We begin with a table of 20 crystals that contain sulfur, giving the shear modulus and longitudinal speed of sound of each as calculated with PET-OMat-S in the program UPET 0.3.1.

```
crystal       structure  shear modulus (GPa)  longitudinal speed of sound (km/s)
AgS3              Im-3m                28.70                               4.582
Zn2Cd3SeS4          R3m                20.97                               4.245
Ba2HfSe2S2       I4/mmm                27.02                               4.015
Al2Cu2Te3S           C2                24.52                               4.265
TiSnS4            P-4m2                25.30                               4.503
InAgSeS              Cc                15.23                               3.621
PtSn3Se4S4         C2/m                23.16                               3.510
ZnS            wurtzite                34.83                               5.468
Pb2SeS           P4/mmm                24.49                               3.320
TaPb2BiS6          C2/m                18.41                               3.572
Hg6Se5S            P3m1                14.86                               2.864
ZnAlPS              R3m                41.21                               6.404
NaSbSeS             R3m                20.96                               3.930
Cd4TeSeS2          P3m1                14.93                               3.574
YS2                C2/m                28.83                               5.409
LiZr2S4            C2/m                27.29                               4.664
CrCdS2              R3m                 8.50                               4.118
Ga2AgAsSeS       C222_1                24.19                               4.174
ZnIn2SeS3            Cm                20.23                               3.880
CdS         zinc blende                18.35                               4.123
```

As a general tendency, where the shear modulus is higher, the longitudinal speed of sound is higher too. This does not hold for every pair. Although the shear modulus of Pb2SeS (24.49 GPa) is higher than that of CrCdS2 (8.50 GPa), the longitudinal speed of sound of Pb2SeS is lower: 3.320 km/s against 4.118 km/s. Likewise, PtSn3Se4S4 has a higher shear modulus than CdS (23.16 GPa and 18.35 GPa respectively), while its longitudinal speed of sound is lower (3.510 km/s and 4.123 km/s). Averaged over the 10 crystals that contain selenium, the longitudinal speed of sound comes to 3.713 km/s, compared with 4.711 km/s for the rest. At one end of the range of longitudinal speeds of sound stands ZnAlPS, with 6.404 km/s. At the other end is Hg6Se5S, with 2.864 km/s.